### Ionisation energy and band gap of sheets that contain selenium

For 9 sheets that contain selenium, the ionisation energy and band gap were calculated with PBEsol+D3(BJ) using GPAW 26.7.0, and the results are collected below. The structures used here come from an earlier relaxation with r2SCAN+D3(BJ).

| crystal | form | ionisation energy (eV) | band gap (eV) |
|---|---|---|---|
| Bi2Se3 | 3 layers | 5.43 | 0.5 |
| Sb2Te2Se | single layer | 5.11 | 0.6 |
| BiSb3Se6 | single layer | 5.38 | 0.6 |
| As2Se3 | 2 layers | 4.91 | 0.6 |
| SnSe2 | 2 layers | 6.00 | 0.7 |
| Sn3Se2S4 | single layer | 6.20 | 1.0 |
| InSe | 2 layers | 5.65 | 1.0 |
| Ga3InSe4 | 2 layers | 5.39 | 1.3 |
| GeAsSe | 3 layers | 5.36 | 1.7 |

Of all the crystals listed, GeAsSe comes out with the largest band gap (1.7 eV), while Bi2Se3 has the smallest (0.5 eV). In this table, the ionisation energy and the band gap show no clear relation. Although the ionisation energy is almost the same for Bi2Se3 and Ga3InSe4, at 5.43 eV and 5.39 eV, the band gap differs clearly: 0.5 eV against 1.3 eV.